Each of the 12 crystals of space group Pm below is given with its density of states near the Fermi level, density and volume per atom. These were calculated with PBE in Quantum ESPRESSO.

```
crystal,DOS within 0.2 eV of the Fermi level (states/eV per atom),density (g/cm³),volume per atom (Å³)
Pd4Pt2SiGe2,0.22,11.942,15.283
Cd3Pt3SnSb,0.29,11.315,21.334
NiPt2IrSi4,0.25,10.879,14.375
TiPt3Si3Ge,0.56,10.269,15.969
Ti2Ta2CN,0.50,10.126,13.218
ZrTiPt2Si4,0.36,8.702,15.305
Ti2Ni3PtSi2,0.47,8.233,13.187
CoNi2PtSi4,0.29,7.788,12.893
Nb3VB4,0.25,7.081,10.931
HfTi3Si2Ge2,0.30,6.721,16.169
Ti2V2Si3Ge,0.72,5.102,14.423
CsBaSb4,0.30,5.100,41.094
```

CsBaSb4 has the largest volume per atom in the table, 41.094 Å³. Nb3VB4 has the smallest volume per atom, 10.931 Å³. In this table, the density of states near the Fermi level does not clearly track the volume per atom. Of these crystals, 8 contain silicon. Their mean volume per atom is 14.700 Å³, against 21.644 Å³ for the others.

Densities from PBE are usually slightly too low. This is because its volumes are slightly larger than measured.